## Crystals with the cubic perovskite structure that contain oxygen, calculated density and lattice parameter a

For 6 crystals with the cubic perovskite structure that contain oxygen, we calculated the density and lattice parameter a with revPBE, using ABINIT. The results are collected in the table below.

| crystal | density (g/cm³) | a (Å) |
|---|---|---|
| TiGeO3 | 4.716 | 3.9001 |
| CaTiO3 | 3.794 | 3.9039 |
| PbTiO3 | 7.908 | 3.9925 |
| BaTiO3 | 5.869 | 4.0407 |
| HfPbO3 | 9.865 | 4.1794 |
| PbZrO3 | 7.722 | 4.2077 |

The highest density belongs to HfPbO3, at 9.865 g/cm³. The lowest belongs to CaTiO3, at 3.794 g/cm³. In most cases, the crystal with the larger lattice parameter a also has the higher density.

An example that does not fit is CaTiO3, whose lattice parameter a (3.9039 Å) is larger than that of TiGeO3 (3.9001 Å), although its density (3.794 g/cm³) is lower than that of TiGeO3 (4.716 g/cm³). Averaged over the 3 crystals that contain lead, the density is 8.498 g/cm³. For the rest it is 4.793 g/cm³.